Crystals that contain lithium: calculated band gap, density and formation energy

We report the band gap, density and formation energy of 7 crystals that contain lithium, calculated at the r2SCAN level with VASP.

```
crystal	structure	band gap (eV)	density (g/cm³)	formation energy (eV/atom)
LiNi2Sn	Heusler	0.000	7.67	-0.245
Li2MgSb	P6_3/mmc	0.000	3.03	-0.400
LiNi3Cu3Sn	Amm2	0.000	8.32	-0.019
Li3La	Fm-3m	0.000	2.50	0.187
LiC6	P6/mmm	0.000	2.23	-0.132
Li2AlGaTe4	Pc	2.146	4.29	-0.809
KLiHgTe2	I-4m2	0.980	5.32	-0.873
```

No clear trend links the formation energy to the density within this table. The density ranges from 2.23 g/cm³ for LiC6 to 8.32 g/cm³ for LiNi3Cu3Sn.

Not all of these crystals are known to be makeable, since calculations of this kind cannot show that, and some exist only on paper.